Here you will find 12 crystals that contain lanthanum, each with its volume per atom and maximum zone-centre phonon frequency without LO shift. None of these values are measured. They come from PBE calculations run in VASP.

\begin{tabular}{lrrr}
\hline
crystal & structure & volume per atom (Å³) & max. phonon at Γ, no LO shift (cm⁻¹) \\
\hline
La3Ga & Cu3Au type & 30.240 & 99.9 \\
LaMg3 & Fm-3m & 26.393 & 222.5 \\
LaO & rock salt & 17.166 & 324.5 \\
LaAu2Si2 & I4/mmm & 19.811 & 409.1 \\
Cs2NaLaF6 & Fm-3m & 20.860 & 435.3 \\
LaAgSO & P4/nmm & 18.983 & 440.7 \\
Ba2LaSbO6 & R-3 & 16.483 & 679.6 \\
LaLuAl2O6 & R32 & 10.656 & 732.1 \\
La2LuScO6 & P4/mmm & 14.319 & 741.8 \\
NaLaHf2O6 & Amm2 & 13.929 & 772.3 \\
LaLuAl2O6 & P4/mmm & 10.502 & 818.2 \\
SrLaTaZnO6 & F-43m & 13.158 & 827.5 \\
\hline
\end{tabular}

The largest volume per atom here is that of La3Ga, 30.240 Å³, and the smallest is that of LaLuAl2O6 (P4/mmm), 10.502 Å³. As a rule, the maximum zone-centre phonon frequency without LO shift is lower where the volume per atom is larger. This is a tendency, not a strict law. Cs2NaLaF6 and LaO are an example where the tendency fails: the volume per atom of Cs2NaLaF6 is larger (20.860 Å³ against 17.166 Å³), and still its maximum zone-centre phonon frequency without LO shift, 435.3 cm⁻¹, is higher than the 324.5 cm⁻¹ found for LaO. The mean volume per atom is 14.399 Å³ among the 8 crystals that contain oxygen and 24.326 Å³ among the others.